Computed band gaps of crystals of space group Cm

For 9 crystals of space group Cm we calculated the band gaps with WC in PySCF, and the table collects the results. The crystal structures were relaxed beforehand with PBEsol, and these calculations start from those structures. The mean atomic mass is just the formula's atomic masses averaged, so it is not an output of the calculations.

```json
[
  {"crystal": "PtTeS", "mean atomic mass (u)": 118.2, "band gap (eV)": 0.00},
  {"crystal": "Ba4CdSnAs4", "mean atomic mass (u)": 108.0, "band gap (eV)": 0.00},
  {"crystal": "Ge2Bi2Se5", "mean atomic mass (u)": 106.5, "band gap (eV)": 0.26},
  {"crystal": "GeSn3TeSe3", "mean atomic mass (u)": 99.2, "band gap (eV)": 0.00},
  {"crystal": "Ge2Sb2Se5", "mean atomic mass (u)": 87.1, "band gap (eV)": 0.00},
  {"crystal": "Ge3TeSeS", "mean atomic mass (u)": 76.1, "band gap (eV)": 0.31},
  {"crystal": "Al2In3As3P2", "mean atomic mass (u)": 68.5, "band gap (eV)": 0.42},
  {"crystal": "Al5InAs6", "mean atomic mass (u)": 58.3, "band gap (eV)": 1.42},
  {"crystal": "InB5As6", "mean atomic mass (u)": 51.5, "band gap (eV)": 0.57}
]
```

As a rough pattern, crystals with a higher mean atomic mass tend to have a smaller band gap, though not every pair follows it. Not every pair fits. For Ge2Bi2Se5 the mean atomic mass is 106.5 u and for Ge2Sb2Se5 it is 87.1 u, so Ge2Bi2Se5 is ahead there. Its band gap, however, is larger: 0.26 eV for Ge2Bi2Se5, 0.00 eV for Ge2Sb2Se5. If we split the table, the 3 crystals that contain indium average 0.80 eV in band gap, and the others average 0.10 eV.